Using PET-OMAD-S in UPET, longitudinal speed of sound, elastic constant C12 and Debye temperature were calculated for 9 crystals of space group P-6 that contain nitrogen, and the table gives the results.

| crystal | longitudinal speed of sound (km/s) | C12 (GPa) | elastic Debye temperature (K) |
|---|---|---|---|
| Hf3Ge3N8 | 5.2 | 129.62 | 316 |
| Hf3Si3N8 | 5.8 | 138.84 | 394 |
| Ge3Sn3N8 | 5.1 | 56.24 | 406 |
| V3Ga3N8 | 7.0 | 135.81 | 441 |
| Ta2WN3 | 6.0 | 245.28 | 497 |
| Ta5NbN6 | 6.3 | 206.52 | 537 |
| Ta2NbN3 | 6.5 | 209.77 | 547 |
| Ta4NbVN6 | 6.5 | 213.44 | 561 |
| V3B3N8 | 9.0 | 176.96 | 669 |

Looking at the elastic constant C12 alone, the range runs from 56.24 GPa for Ge3Sn3N8 to 245.28 GPa for Ta2WN3. On the whole, the crystals with a higher elastic constant C12 are also those with a higher Debye temperature, with some exceptions. Ta2WN3 runs against this: its elastic constant C12 is higher than that of V3B3N8 (245.28 GPa against 176.96 GPa), yet its Debye temperature, 497 K, is lower than the 669 K of V3B3N8. For the 4 crystals that contain tantalum, the mean elastic constant C12 comes to 218.75 GPa. The other crystals give a mean of 127.49 GPa.